Calculated work function, density of states near the Fermi level and mean nearest-neighbour distance of films with (111) faces

For 7 films with (111) faces, the table gives the work function, density of states near the Fermi level and mean nearest-neighbour distance as calculated with r2SCAN in the unnamed code.

| crystal | crystal structure | film | work function (eV) | DOS within 0.2 eV of the Fermi level (states/eV per atom) | mean nearest-neighbour distance (Å) |
|---|---|---|---|---|---|
| NiSi2(111) | fluorite | 15.6 Å | 4.659 | 0.3 | 2.3103 |
| Pd(111) | fcc | 15.9 Å | 5.218 | 2.1 | 2.7604 |
| TiPt3(111) | Cu3Au type | 6.8 Å | 5.230 | 0.6 | 2.7019 |
| V(111) | bcc | 12.0 Å | 3.842 | 1.6 | 2.4222 |
| Cu3Au(111) | – | 11 Å, Cu at the surface | 4.923 | 0.4 | 2.5906 |
| Rb2SbCl6(111) | Fm-3m | 11.7 Å | 5.281 | 0.4 | 2.7379 |
| Mo(111) | – | 10 Å, Mo at the surface | 4.017 | 0.7 | 2.5859 |

Crystals with a larger work function tend to have a larger mean nearest-neighbour distance as well. A counterexample is NiSi2(111), whose work function of 4.659 eV is larger than the 3.842 eV of V(111), while its mean nearest-neighbour distance, 2.3103 Å, is smaller than the 2.4222 Å found for V(111). The mean nearest-neighbour distance ranges from 2.3103 Å for NiSi2(111) to 2.7604 Å for Pd(111).